# Crystals of space group Imm2 that contain oxygen: band gap and formation energy

The table lists the band gap and formation energy of 8 crystals of space group Imm2 that contain oxygen, which we calculate with PBE in CP2K 2026.2. The mean atomic mass is fixed by the formula and needs no calculation. PBE usually underestimates band gaps relative to measurement.

\begin{tabular}{lrrr}
\hline
crystal & mean atomic mass (u) & band gap (eV) & formation energy (eV/atom) \\
\hline
BaSrTi2O6 & 41.67 & 2.2 & -3.11 \\
SrZrAl2O6 & 32.88 & 3.6 & -3.04 \\
SrAl2PbO6 & 44.48 & 0.4 & -2.31 \\
CrOsW2O12 & 50.12 & 0.0 & -1.69 \\
LiNbSO & 36.98 & 0.0 & -1.58 \\
GeSnO4 & 42.56 & 0.5 & -1.42 \\
CaRu2PbO6 & 54.54 & 0.0 & -1.37 \\
Cd6SiGeO2 & 80.72 & 0.0 & -0.14 \\
\hline
\end{tabular}

The mean band gap is 2.1 eV among the 3 crystals that contain strontium and 0.1 eV among the others. The band gap mostly decreases as the formation energy increases: a higher formation energy usually comes with a smaller band gap. The tendency does not hold for GeSnO4 and CrOsW2O12. With a formation energy of −1.42 eV/atom, GeSnO4 exceeds CrOsW2O12 (−1.69 eV/atom) in this respect, but its band gap of 0.5 eV is larger than that of CrOsW2O12, which is 0.0 eV.